### Calculated distance to the site's neighbours and change in volume per atom of gold-doped crystals

Below are 13 gold-doped crystals. Their distance to the site's neighbours and change in volume per atom were computed at the EAM level with LAMMPS 22 Jul 2025.

```
crystal    crystal structure                      defect  mean distance to neighbours (Å)  change in volume (%)
NiCu                  P4/mmm  Au-doped, cell of 32 atoms                            2.562                 1.236
Fe2Co3Ni3               Pmmm  Au-doped, cell of 32 atoms                            2.568                 1.585
Cu                       hcp  Au-doped, cell of 36 atoms                            2.601                 1.058
CuPt                    R-3m  Au-doped, cell of 32 atoms                            2.649                 0.784
NiPd5                  P-3m1  Au-doped, cell of 24 atoms                            2.757                 0.672
Pt                       hcp  Au-doped, cell of 36 atoms                            2.800                 0.299
TiPt3               P6_3/mmc  Au-doped, cell of 32 atoms                            2.821                 0.471
PtMo3                  Pm-3n  Au-doped, cell of 32 atoms                            2.833                 0.400
Al6Ag                    R-3  Au-doped, cell of 28 atoms                            2.860                 0.166
Ta                       bcc  Au-doped, cell of 32 atoms                            2.891                 0.347
Ti                       hcp  Au-doped, cell of 36 atoms                            2.939                 0.184
MgAl7                   R-3m  Au-doped, cell of 32 atoms                            2.939                -1.365
Mg                       fcc  Au-doped, cell of 27 atoms                            3.130                -1.781
```

- There is a general trend between the change in volume per atom and the distance to the site's neighbours. It is not strict, but a larger change in volume per atom mostly means a smaller distance to the site's neighbours.
- Au-doped PtMo3 and Au-doped Pt run against this tendency. Although Au-doped PtMo3 has the larger change in volume per atom (0.400 %, compared with 0.299 % for Au-doped Pt), its distance to the site's neighbours of 2.833 Å is larger than the 2.800 Å of Au-doped Pt.
- Split the table into two groups. The 3 crystals that contain copper have a mean distance to the site's neighbours of 2.604 Å. The others have a mean of 2.854 Å.